Band gap, mean nearest-neighbour distance, density and effective electron mass of crystals that contain magnesium

This section reports calculated band gap, mean nearest-neighbour distance, density and effective electron mass for 16 crystals that contain magnesium. All values come from revTPSS calculations carried out in VASP.

| crystal | band gap (eV) | mean nearest-neighbour distance (Å) | density (g/cm³) | electron mass (mₑ) |
|---|---|---|---|---|
| Mg2SiO4 (spinel) | 4.989 | 1.789 | 3.514 | 0.371 |
| Mg4HfSi2SnN8 (P1) | 2.546 | 1.871 | 4.734 | 0.312 |
| MgGeN2 (P2_1/c) | 2.478 | 1.905 | 4.207 | 0.239 |
| MgZn2O3 (R3) | 1.443 | 1.976 | 4.697 | 0.211 |
| MgGaInO4 (R3m) | 2.061 | 1.995 | 5.462 | 0.232 |
| Mg2TiSnO6 (P4/mmm) | 1.052 | 2.081 | 4.270 | 0.279 |
| Mg2ZrTiO6 (P4/mmm) | 0.637 | 2.088 | 3.736 | 0.268 |
| Mg2ZnO3 (P-3m1) | 3.065 | 2.111 | 4.694 | 0.294 |
| MgZnSe2 (P3m1) | 1.869 | 2.485 | 4.191 | 0.144 |
| MgS (rock salt) | 3.036 | 2.606 | 2.646 | 0.345 |
| Mg3As2 (P-3m1) | 0.999 | 2.673 | 3.479 | 0.314 |
| KMgP (P4/nmm) | 1.892 | 2.896 | 2.071 | 0.213 |
| KMgAs (P4/nmm) | 1.400 | 2.973 | 2.824 | 0.156 |
| KMgBi (P4/nmm) | 0.551 | 3.229 | 4.426 | 0.068 |
| RbMgBi (P4/nmm) | 0.483 | 3.268 | 4.852 | 0.068 |
| CsMgBi (P4/nmm) | 0.666 | 3.307 | 5.213 | 0.093 |

Of the crystals listed, Mg2SiO4 has the largest band gap, at 4.989 eV, and RbMgBi the smallest band gap, at 0.483 eV. There is a general tendency for the effective electron mass to be larger where the band gap is larger, although the pattern is not strict.

MgGaInO4 and Mg3As2 illustrate an exception: the band gap of MgGaInO4 (2.061 eV) is larger than that of Mg3As2 (0.999 eV), but the effective electron mass of MgGaInO4 (0.232 mₑ) is smaller than that of Mg3As2 (0.314 mₑ). Along the series KMgBi 0.551 eV, RbMgBi 0.483 eV, CsMgBi 0.666 eV, in which a single element is replaced by the one below it in the same group, the band gap neither rises nor falls consistently. The 3 crystals that contain bismuth have a mean band gap of 0.567 eV, against 2.113 eV for the rest.